This table gathers 12 zinc-doped crystals and gives the distance to the site's neighbours, maximum gap near the Fermi level and change in volume per atom of each, as PBEsol predicts them in VASP.

```
crystal    crystal structure                      defect  mean distance to neighbours (Å)  max. gap near the Fermi level (eV)  change in volume (%)
NaTlF2                  R-3m  Zn-doped, cell of 28 atoms                           2.0582                               2.057                 -1.94
GaIn3O6                   R3  Zn-doped, cell of 40 atoms                           2.1396                               1.300                 -0.94
AlBP2                  P-4m2  Zn-doped, cell of 32 atoms                           2.2953                               0.343                 -0.85
Ga2B3N5                   Cm  Zn-doped, cell of 30 atoms                           1.9429                               2.679                 -0.38
AlGaB3N5                 R3m  Zn-doped, cell of 40 atoms                           1.9023                               2.475                 -0.29
GaAlAs2                 P3m1  Zn-doped, cell of 36 atoms                           2.4399                               0.794                 -0.23
Al5Ga2As7                 C2  Zn-doped, cell of 28 atoms                           2.4367                               1.286                 -0.22
Al3GaB2N6                 Cm  Zn-doped, cell of 36 atoms                           1.9646                               3.832                  0.48
Sr2NiWO6                I4/m  Zn-doped, cell of 40 atoms                           2.0596                               0.780                  0.78
Sc3Al2N5                R-3m  Zn-doped, cell of 40 atoms                           2.1829                               0.552                  0.82
Sc2AlN3                P-3m1  Zn-doped, cell of 24 atoms                           2.1911                               0.552                  1.28
LiInO2              I4_1/amd  Zn-doped, cell of 32 atoms                           2.1334                               1.529                  1.40
```

Sort the crystals by maximum gap near the Fermi level, and their distances to the site's neighbours mostly run the other way. Compare Zn-doped Al5Ga2As7 with Zn-doped Sc3Al2N5. The maximum gap near the Fermi level is larger for Zn-doped Al5Ga2As7, 1.286 eV against 0.552 eV, and still the distance to the site's neighbours of Zn-doped Al5Ga2As7 is larger: 2.4367 Å against 2.1829 Å. Among the crystals, 4 contain boron. Their mean maximum gap near the Fermi level is 2.332 eV, against 1.106 eV for all the others. No crystal here has a maximum gap near the Fermi level above that of Zn-doped Al3GaB2N6, 3.832 eV, and none falls below that of Zn-doped AlBP2, 0.343 eV.